This table shows the band gap and formation energy of 10 crystals that contain zinc. None of the values is measured: all were calculated in SIESTA 5.4.2 with vdW-DF-C09.

\begin{tabular}{lrr}
\hline
crystal & band gap (eV) & formation energy (eV/atom) \\
\hline
Sr3CaZn2W2O12 (P1) & 3.057 & -2.90 \\
MgZn3Ge2O8 (R-3m) & 1.490 & -1.90 \\
ZnGeO2 (P3m1) & 0.670 & -1.18 \\
Mg2Zn2CdSe5 (Imm2) & 1.511 & -0.85 \\
Mg2Zn4Te3S3 (Cm) & 0.811 & -0.76 \\
Li2ZnGeTe2Se2 (P1) & 1.244 & -0.59 \\
Zn3Te2Se (C222) & 1.217 & -0.37 \\
Zn2CdTe3 (I-4m2) & 0.932 & -0.26 \\
ZnNiCu2 (P4/mmm) & 0.000 & -0.14 \\
ZnCu2GeTe2Se2 (P1) & 0.000 & -0.12 \\
\hline
\end{tabular}

The formation energy of ZnCu2GeTe2Se2, -0.12 eV/atom, is the highest in the table, while that of Sr3CaZn2W2O12, -2.90 eV/atom, is the lowest. There is a tendency in the table for the formation energy to be lower where the band gap is larger. The tendency is not without exceptions. Compare Li2ZnGeTe2Se2 with ZnGeO2: the band gap of Li2ZnGeTe2Se2, 1.244 eV, is larger than the 0.670 eV of ZnGeO2, and yet the formation energy of Li2ZnGeTe2Se2, -0.59 eV/atom, is higher than that of ZnGeO2, -1.18 eV/atom.